Calculations with SevenNet-l3i5 in SevenNet gave the Debye temperature and Young's modulus listed here for 7 crystals of space group I4_1md.

| crystal | elastic Debye temperature (K) | Young's modulus (GPa) |
|---|---|---|
| TiVO4 | 701.02 | 240.2 |
| NbN | 624.74 | 360.4 |
| HfTiO4 | 545.27 | 247.9 |
| NbP | 521.15 | 257.0 |
| HfVO4 | 497.53 | 209.9 |
| GaIrO4 | 470.93 | 216.5 |
| NbAs | 386.00 | 189.0 |

At the top of the range in Debye temperature stood TiVO4 with 701.02 K, and at the bottom NbAs with 386.00 K. Where the Young's modulus was higher, the Debye temperature was usually higher too. A counterexample was NbP compared with TiVO4. Its Young's modulus of 257.0 GPa exceeded the 240.2 GPa of TiVO4, but its Debye temperature of 521.15 K was lower than the 701.02 K of TiVO4. For NbN 624.74 K, NbP 521.15 K, NbAs 386.00 K, the Debye temperature went down with each step down the group.